# Outward shift of the neighbours and defect formation energy for point defects in crystals that contain niobium

Calculated values of outward shift of the neighbours and defect formation energy for 14 point defects in crystals that contain niobium follow. Method: MACE-MPA-0. Program: MACE.

| crystal | crystal structure | defect | mean outward shift of neighbours (Å) | defect formation energy (eV) |
|---|---|---|---|---|
| Y2TaNbO8 | C2 | Y vacancy (site 2 of 2), cell of 23 atoms | 0.24 | 12.525 |
| Ti3NbO8 | P2/m | O vacancy (site 3 of 4), cell of 23 atoms | 0.23 | 5.236 |
| HfNb3O8 | R-3m | Nb vacancy (site 2 of 2), cell of 35 atoms | 0.23 | 0.246 |
| Ba2LaNbO6 | C2/m | O vacancy (3-fold site), cell of 29 atoms | 0.14 | 5.314 |
| TaNb2CN2 | Immm | Nb vacancy, cell of 29 atoms | 0.06 | 0.909 |
| Nb2AsC | P6_3/mmc | C vacancy, cell of 31 atoms | 0.05 | 1.412 |
| ZrHf3Nb4N8 | P-6m2 | Zr-on-Hf antisite, cell of 32 atoms | 0.03 | 0.172 |
| TaNbN2 | P-6m2 | Nb-on-Ta antisite, cell of 36 atoms | 0.02 | 0.036 |
| HfTa2NbC4 | I4/mmm | Nb-on-Ta antisite, cell of 32 atoms | 0.02 | 0.230 |
| NbAlRu2 | P4/mmm | Al vacancy, cell of 31 atoms | 0.01 | 3.385 |
| TiNbCo4 | F-43m | Ti-on-Nb antisite, cell of 24 atoms | -0.01 | -0.427 |
| NbReB4 | P-6m2 | Nb vacancy, cell of 47 atoms | -0.01 | 4.514 |
| NbW2Mo2 | I4mm | W vacancy (14-fold site), cell of 24 atoms | -0.01 | 3.130 |
| Sr3Ti2NbO9 | P4/mmm | O vacancy (site 3 of 4), cell of 29 atoms | -0.03 | 5.857 |

Across these crystals, defect formation energy and outward shift of the neighbours vary without a clear connection. The outward shift of the neighbours averages 0.16 Å among the 5 crystals that contain oxygen and 0.02 Å among the others.